Below are the ionisation energy, electron affinity and band gap of 19 films that contain antimony. They come from HSE06@PBE calculations in GPAW. The structures come from an earlier relaxation with PBEsol.

```
crystal,crystal structure,film,ionisation energy (eV),electron affinity (eV),band gap (eV)
SrBiSbO6(11-20),P312,5.4 Å,7.9,4.94,2.973
CaZn2Sb2(0001),–,"8 Å, Zn at the surface",5.4,4.47,0.901
Ir2SbAsS2(001),P2_1,5.9 Å,5.4,4.38,0.980
GaSb(11-20),wurtzite,6.5 Å,5.2,4.25,0.960
SrSb2O6(10-11),P-31m,7.0 Å,8.0,4.03,3.979
In5Sb3As2(110),–,"12 Å, As at the surface",4.9,4.01,0.873
Al3SbAsP(010),Cm,8.2 Å,5.7,3.99,1.717
GaBSbAs(11-20),R3m,7.7 Å,5.1,3.96,1.158
AlGa2Sb3(110),C222_1,5.8 Å,4.6,3.94,0.641
Al4Ga2Sb3As3(11-20),–,"9 Å, As at the surface",5.2,3.86,1.365
Al2Ga4Sb3As3(11-20),–,"8 Å, Sb at the surface",4.8,3.79,1.043
Ga4Sb2AsP(010),Cm,8.3 Å,5.1,3.75,1.361
InAlSb2(11-20),P3m1,8.9 Å,5.2,3.66,1.498
KNa2SbS4(001),I-42m,3.9 Å,7.0,3.46,3.536
Li3Sb(110),Fm-3m,4.6 Å,3.7,2.64,1.027
Ca2SbCl(11-20),P3m1,6.9 Å,4.2,2.53,1.649
SrCdSbF(100),P4/nmm,8.9 Å,3.3,2.30,1.040
Rb3Sb(0001),P6_3/mmc,11.1 Å,2.4,1.69,0.753
K3Sb(0001),P6_3/mmc,5.3 Å,2.6,1.66,0.978
```

Electron affinity and ionisation energy mostly rise together. A larger electron affinity usually comes with a higher ionisation energy. Compare In5Sb3As2(110) with KNa2SbS4(001). The electron affinity of In5Sb3As2(110) is larger, at 4.01 eV against 3.46 eV. But its ionisation energy is lower, at 4.9 eV against 7.0 eV. The electron affinity is largest for SrBiSbO6(11-20), at 4.94 eV, and smallest for K3Sb(0001), at 1.66 eV. SrSb2O6(10-11) and Al3SbAsP(010) nearly match in electron affinity: 4.03 eV against 3.99 eV. In ionisation energy they do not: 8.0 eV against 5.7 eV.